**Summary: distance to the site's neighbours and change in volume per atom of point defects in crystals that contain carbon**

The table lists the distance to the site's neighbours and change in volume per atom of 20 point defects in crystals that contain carbon, which I calculated with PET-OMat-S in UPET.

| crystal | crystal structure | defect | mean distance to neighbours (Å) | change in volume (%) |
|---|---|---|---|---|
| HfTi4CN4 | R3m | 25% Se | 2.672 | 14.45 |
| Zr2HfCN2 | P3m1 | 25% P | 2.623 | 7.90 |
| Sc2C | CdI2 type | Si-doped, cell of 27 atoms | 2.550 | 4.06 |
| MoSiC2 | P3m1 | As-doped, cell of 32 atoms | 2.452 | 3.29 |
| Si7Ge4C | Cm | 8.33% Ga | 2.387 | 0.05 |
| Ti2NbCN2 | Immm | 10% P | 2.372 | 3.82 |
| Hf4C3N | R-3m | 25% Zr, −0.5% biaxial strain in the (0001) plane | 2.345 | 0.65 |
| W2C | P-31m | P-doped, cell of 27 atoms | 2.323 | 3.68 |
| Hf2TiCN2 | P3m1 | 8.33% Zr | 2.297 | 0.23 |
| Si6GeC5 | P31m | Pb-doped, cell of 36 atoms | 2.284 | 2.98 |
| HfNbAlC | P-6m2 | 25% Zr | 2.277 | 2.11 |
| SnC | P6_3mc | 6.25% B | 2.213 | 1.19 |
| ScAl3C3 | P6_3/mmc | Sn-doped, cell of 42 atoms | 2.190 | 1.63 |
| NbAlWC | P-6m2 | N-doped, cell of 32 atoms | 2.162 | -0.21 |
| SiC | P6_3mc | 12.5% Ga | 2.016 | 2.60 |
| Cs2PtC2 | P-3m1 | Au-doped, cell of 30 atoms | 2.004 | 0.54 |
| Si5SnC6 | P3m1 | B-doped, cell of 48 atoms | 1.958 | 1.02 |
| TiSiC2 | P6_3mc | N-doped, cell of 32 atoms | 1.949 | -0.68 |
| WSiC2 | P3m1 | N-doped, cell of 32 atoms | 1.949 | -0.87 |
| B13C2 | R-3m | 1.92% N | 1.788 | -0.60 |

Most crystals with a larger change in volume per atom also have a larger distance to the site's neighbours. SiC with 12.5% Ga and Si7Ge4C with 8.33% Ga go against this. SiC with 12.5% Ga has the larger change in volume per atom of the two (2.60 % against 0.05 %), but its distance to the site's neighbours of 2.016 Å is smaller than the 2.387 Å of Si7Ge4C with 8.33% Ga. HfNbAlC with 25% Zr likewise does not follow the tendency when compared with Hf4C3N with 25% Zr. Its change in volume per atom is larger (2.11 % versus 0.65 %), but its distance to the site's neighbours is smaller (2.277 Å versus 2.345 Å).